## Results for crystals of space group R3: lattice parameter a and formation energy

For 14 crystals of space group R3, lattice parameter a and formation energy were calculated with BLYP using SIESTA 5.4.2. The results are given below.

```
crystal     a (Å)  formation energy (eV/atom)
Hf2AlCuO6    5.38                     -2.9081
NaLiNb2O6    5.45                     -2.8135
HfTiAlCuO6   5.24                     -2.8110
Ti2AlCuO6    5.12                     -2.7386
LiNb2AgO6    5.51                     -2.4661
V3CrO6       5.06                     -2.3902
LaGa2BiO6    5.70                     -2.0355
ScGa2BiO6    5.50                     -2.0225
Mn3CrO6      5.09                     -1.9348
CrFe3O6      5.07                     -1.6865
Mn2CdSnO6    5.44                     -1.5606
Mn2FeSnO6    5.34                     -1.5391
Mn2CoSnO6    5.26                     -1.4840
Mn2NiSnO6    5.28                     -1.4734
```

No clear relation between formation energy and lattice parameter a is seen in this table. Of all entries, Mn2NiSnO6 has the highest formation energy, -1.4734 eV/atom, and Hf2AlCuO6 the lowest, -2.9081 eV/atom. Splitting the table into the 3 crystals that contain copper and the remainder gives mean formation energies of -2.8192 eV/atom and -1.9460 eV/atom, respectively.

These results do not establish that all listed crystals can be made, and some of them exist only on paper.